## Crystals that contain cadmium: band gap, volume per atom and density

The table below lists the band gap, volume per atom and density of 9 crystals that contain cadmium, calculated with PBE in VASP. The mean atomic mass requires no calculation. It is obtained from the formula of each crystal.

```
crystal     structure  band gap (eV)  volume per atom (Å³)  density (g/cm³)  mean atomic mass (u)
MgCd3S4        I4/mmm           0.24                  20.2            5.033                  61.2
CdH2             R-3m           1.77                  13.8            4.573                  38.1
MgCd2Se3        P-3m1           0.17                  22.8            5.897                  81.0
CdAg2SiTe4        I-4           0.49                  32.4            5.551                 108.3
CdTe6          I4/mmm           0.00                  44.9            4.637                 125.4
Cd2Se5           R-3m           0.00                  25.4            5.783                  88.5
Cd2Se3         P4/mmm           0.00                  34.4            4.463                  92.3
Mg5CdSe6         P3m1           1.69                  27.4            3.574                  59.0
BeCd3Te4       I4/mmm           0.00                  46.5            3.825                 107.1
```

A tendency can be observed for the mean atomic mass to be lower in crystals whose band gap is larger, though not without exceptions. The tendency does not hold for CdAg2SiTe4 and Cd2Se5. The band gap is 0.49 eV for CdAg2SiTe4 and 0.00 eV for Cd2Se5, but the mean atomic mass of CdAg2SiTe4, 108.3 u, is higher than the 88.5 u of Cd2Se5.